## The maximum shift of a host atom and outward shift of the neighbours of point defects in crystals that contain silicon

The table lists the maximum shift of a host atom and outward shift of the neighbours of 13 point defects in crystals that contain silicon. All values were calculated with PET-OMAD-S in UPET.

\begin{tabular}{lrrrr}
\hline
crystal & crystal structure & defect & max. shift of a host atom (Å) & mean outward shift of neighbours (Å) \\
\hline
Si4GeC3 & Amm2 & Ge-on-C antisite (site 2 of 2), cell of 32 atoms & 0.31 & 0.306 \\
SiC & P6\_3mc & Si-on-C antisite (site 1 of 3), cell of 48 atoms & 0.31 & 0.246 \\
BaPtSi3 & I4mm & Pt vacancy, cell of 24 atoms & 0.33 & 0.143 \\
Pd3Pt3Si2Ge & P-62m & Si vacancy, cell of 26 atoms & 0.15 & 0.063 \\
TaSiAs & P4/nmm & As-on-Si antisite, cell of 24 atoms & 0.05 & 0.032 \\
Y2Pt2SiTe & R3m & Pt-on-Te antisite, cell of 24 atoms & 0.14 & 0.030 \\
ZrCuSiP & P4/nmm & Si vacancy, cell of 31 atoms & 0.05 & 0.003 \\
W3Si4Ge2 & Fmm2 & W vacancy (next to 4 Ge and 6 Si), cell of 26 atoms & 0.13 & -0.019 \\
NbAlSiC & R3m & Si vacancy, cell of 27 atoms & 0.12 & -0.021 \\
Ti2SiGe & C2/m & Ti-on-Ge antisite, cell of 32 atoms & 0.19 & -0.028 \\
SiP2 & Pa-3 & Si vacancy, cell of 23 atoms & 0.12 & -0.107 \\
Si3Ge3Sn2C2 & R3m & Ge-on-Sn antisite (4-fold site), cell of 30 atoms & 0.20 & -0.175 \\
SiSn & Imm2 & Sn vacancy (site 3 of 3), cell of 29 atoms & 0.63 & -0.539 \\
\hline
\end{tabular}

Knowing the maximum shift of a host atom of a crystal here says little about its outward shift of the neighbours.